AM05 calculations in ABINIT gave the minimum direct gaps listed here for 7 crystals of two elements. Before these calculations, the structures were relaxed using LDA. Unlike the other columns, the mean atomic mass is fixed by the formula.

```
crystal             mean atomic mass (u)  minimum direct gap (eV)
SiO2 (P4_32_12)                    20.03                      5.8
Al2O3 (C2/m)                       20.39                      5.1
GeO2 (P3_121)                      34.88                      3.5
Ta2O5 (Pmm2)                       63.13                      2.7
SiGe (zinc blende)                 50.36                      1.8
SiGe (R-3m)                        50.36                      1.0
SiGe (wurtzite)                    50.36                      0.5
```

The minimum direct gap is largest for SiO2, at 5.8 eV, and smallest for SiGe (wurtzite), at 0.5 eV. Broadly, minimum direct gap and mean atomic mass run opposite, so a larger minimum direct gap usually means a lower mean atomic mass. The trend fails for Ta2O5 against SiGe (R-3m). With the larger minimum direct gap (2.7 eV against 1.0 eV), Ta2O5 has the higher mean atomic mass (63.13 u against 50.36 u). The 4 crystals that contain oxygen average 4.3 eV in minimum direct gap, the others 1.1 eV.